In a series of unnamed-code calculations with r2SCAN, the change in volume per atom, density of states near the Fermi level and distance to the site's neighbours were determined for 13 point defects in crystals that contain tantalum, and the table summarizes the outcome.

| crystal | crystal structure | defect | change in volume (%) | DOS within 0.4 eV of the Fermi level (states/eV per atom) | mean distance to neighbours (Å) |
|---|---|---|---|---|---|
| TaNbP2 | Cm | W-doped, cell of 36 atoms | -0.64 | 0.206 | 2.506 |
| TaNbC2 | P-6m2 | Ru-doped, cell of 36 atoms | -0.63 | 0.395 | 2.178 |
| TaVC2 | P4/mmm | W-doped, cell of 32 atoms | -0.58 | 0.499 | 2.151 |
| TaNb2N3 | Amm2 | 20% W | -0.49 | 0.078 | 2.198 |
| TaCo3 | Cu3Au type | 12.5% W | -0.46 | 0.783 | 2.516 |
| TaMoCN | P3m1 | 12.5% O | 0.50 | 0.338 | 2.292 |
| Ta | bcc | 1.85% Y | 0.65 | 1.267 | 3.001 |
| TaAlCo2 | Heusler | Zr-doped, cell of 32 atoms | 0.76 | 0.245 | 2.625 |
| TaSi2 | P6_222 | 16.7% Hf | 1.62 | 0.250 | 2.724 |
| TaAl3 | I4/mmm | 20% Zr | 2.10 | 0.207 | 2.855 |
| Hf3TaNb2N6 | P3m1 | 5.56% S | 2.53 | 0.300 | 2.396 |
| Ba3TiTa2O9 | P-3m1 | Cl-doped, cell of 45 atoms | 2.74 | 0.268 | 2.408 |
| TaMoN | P4/nmm | 25% As | 23.08 | 0.388 | 2.844 |

Within the table, Ta with 1.85% Y has the highest density of states near the Fermi level, at 1.267 states/eV per atom, while TaNb2N3 with 20% W has the lowest, at 0.078 states/eV per atom. Sorting the crystals by change in volume per atom does not bring their density of states near the Fermi level into any recognizable order.